Calculated formation energy, band gap and degree of spin polarisation near the Fermi level for crystals that contain oxygen

The table lists the formation energy, band gap and degree of spin polarisation near the Fermi level of 7 crystals that contain oxygen, calculated with PBE in VASP.

```
crystal             formation energy (eV/atom)  band gap (eV)  degree of spin polarisation (%)
V2O3 (R-3c)                              −2.29            0.0                            40.49
ZrRuPb2O6 (P4mm)                         −1.71            0.0                            57.34
SrCaCo2O4 (I4/mmm)                       −1.82            0.0                            72.95
CaLaRu2O6 (Fm-3m)                        −1.85            0.0                            40.64
Sr2VO4 (I4/mmm)                          −2.77            0.0                            83.21
CaNbFePbO6 (F-43m)                       −2.05            0.0                             4.98
CaLaFe2O6 (Fm-3m)                        −2.21            0.0                            51.11
```

We see no clear trend linking the degree of spin polarisation near the Fermi level to the formation energy in these data. ZrRuPb2O6 has the highest formation energy in the table, at −1.71 eV/atom, and Sr2VO4 the lowest, at −2.77 eV/atom. Whether all of these crystals can be made lies outside what these calculations show, and some of them exist only on paper.